Below are 15 point defects in crystals that contain molybdenum. The columns give their change in volume per atom and density of states near the Fermi level. These values come from LDA calculations in GPAW.

| crystal | crystal structure | defect | change in volume (%) | DOS within 0.4 eV of the Fermi level (states/eV per atom) |
|---|---|---|---|---|
| TaMoC2 | P-6m2 | Mn-doped, cell of 36 atoms | −1.68 | 0.4 |
| TaMoSi3Ge | P4mm | 16.7% Zn | 1.05 | 0.4 |
| HfMo2 | cubic Laves | 25% Sc | −0.05 | 0.7 |
| MoN | P6_3/mmc | 25% Zn | −0.67 | 0.2 |
| ZrHfMo4 | F-43m | 25% W | 0.50 | 0.6 |
| WMoB4 | R3m | 6.25% C | −0.69 | 0.3 |
| MoB2 | P6/mmm | Al-doped, cell of 24 atoms | 5.05 | 0.5 |
| W3MoTe4Se4 | Pm | 25% Br | −2.10 | 0.3 |
| NbAl10Mo | R-3 | 10% Zn | −0.46 | 0.4 |
| W3MoTe6S2 | Pm | 16.7% Cl | −2.74 | 0.3 |
| MoP | P6_3/mmc | 25% S | −0.09 | 0.4 |
| TiMo3N4 | P-3m1 | 6.25% B, +2% biaxial strain in the (0001) plane | 0.40 | 0.4 |
| Ta2Mo3C5 | P-6m2 | 20% O | 0.31 | 0.4 |
| Mo | bcc | 6.25% Sr | 3.06 | 0.6 |
| TiMoSi2 | Pmn2_1 | 25% Zr | 2.68 | 0.6 |

- The largest change in volume per atom belongs to Al-doped MoB2, with 5.05 %. The smallest belongs to W3MoTe6S2 with 16.7% Cl, with −2.74 %.
- The change in volume per atom mostly grows with the density of states near the Fermi level. A few crystals may break this pattern.
- HfMo2 with 25% Sc and TaMoSi3Ge with 16.7% Zn go against this tendency. HfMo2 with 25% Sc has the higher density of states near the Fermi level, 0.7 states/eV per atom against 0.4 states/eV per atom. Yet its change in volume per atom is smaller, −0.05 % against 1.05 %.
- Among the crystals here, 3 contain tungsten. For these, the change in volume per atom averages −1.84 %. For all others it averages 0.84 %.